Maximum gap near the Fermi level and maximum atomic spin moment of point defects in crystals that contain oxygen from calculation

Listed below are 7 point defects in crystals that contain oxygen, each with its maximum gap near the Fermi level and maximum atomic spin moment as calculated with DD-r2SCANH in VASP. The crystal structures had been relaxed with HSE06 before these calculations.

| crystal | crystal structure | defect | max. gap near the Fermi level (eV) | max. spin moment of an atom (μB) |
|---|---|---|---|---|
| Sc6TeO12 | R-3 | Ti-doped, cell of 38 atoms | 2.6 | 0.294 |
| Al4CO4 | Cmc2_1 | 12.5% Pb | 3.2 | 0.302 |
| Ga4CdO7 | C2/c | Ga vacancy (site 2 of 2), cell of 23 atoms | 4.5 | 0.777 |
| Al2O3 | R-3c | Ag-doped, cell of 70 atoms | 4.9 | 0.848 |
| MgAl2O4 | Cmcm | H-doped, cell of 70 atoms | 5.3 | 0.086 |
| HfSiO4 | I4_1/amd | Ba-doped, cell of 48 atoms | 6.1 | 0.267 |
| SiO2 | P4_12_12 | 3.12% C | 7.6 | 0.883 |

In this table the maximum atomic spin moment and the maximum gap near the Fermi level show no clear relation.